### Crystals of space group P4mm that contain germanium: mean nearest-neighbour distance and band gap

rev-vdW-DF2 calculations in VASP supply the mean nearest-neighbour distance and band gap for the 6 crystals of space group P4mm that contain germanium of this table.

```
crystal,mean nearest-neighbour distance (Å),band gap (eV)
Ni2Pt2SiGe,2.36,0.0
GeSnTe2,2.99,0.0
GeSnBr2O2,2.46,0.0
GeSnS2,2.62,0.3
MgGeSn4O6,2.15,0.8
MgGe2O3,2.02,1.1
```

As a rule, the band gap is smaller where the mean nearest-neighbour distance is larger, with some exceptions. GeSnS2 has a larger mean nearest-neighbour distance than Ni2Pt2SiGe (2.62 Å against 2.36 Å). Its band gap, at 0.3 eV, is nevertheless larger than the 0.0 eV of Ni2Pt2SiGe. Averaged over the 3 crystals that contain oxygen, the band gap is 0.6 eV, against 0.1 eV for the rest.